### Single layers that contain selenium and their band gap and electron affinity

The following table gives band gap and electron affinity for 13 single layers that contain selenium. Each value is a calculated one. The method is LDA, and the program is PySCF. The crystal structures had been relaxed with PBE+D3(BJ) before these calculations.

```
crystal	band gap (eV)	electron affinity (eV)
ZrHfSe4	0.33	5.400
GeSn3Se8	0.35	5.799
GeSn2Se6	0.38	5.733
As2Se3	0.71	4.397
BiSbTe2Se	0.73	4.641
As4Se3S3	0.78	4.466
PtSnSe4	0.85	4.700
Bi2Te2Se	0.87	4.671
ZnPbSe2	1.30	4.780
WMoSe4	1.51	3.728
MoSe2	1.56	3.878
Cu2WSe2S2	1.62	4.012
Mo2SeS3	1.73	4.094
```

The electron affinity tends to fall as the band gap rises. When the band gap is larger, the electron affinity is mostly smaller. An exception is ZnPbSe2. Its band gap of 1.30 eV is larger than the 0.71 eV of As2Se3. Its electron affinity of 4.780 eV is larger than the 4.397 eV of As2Se3. Mo2SeS3 has the largest band gap in the table, 1.73 eV. ZrHfSe4 has the smallest, 0.33 eV.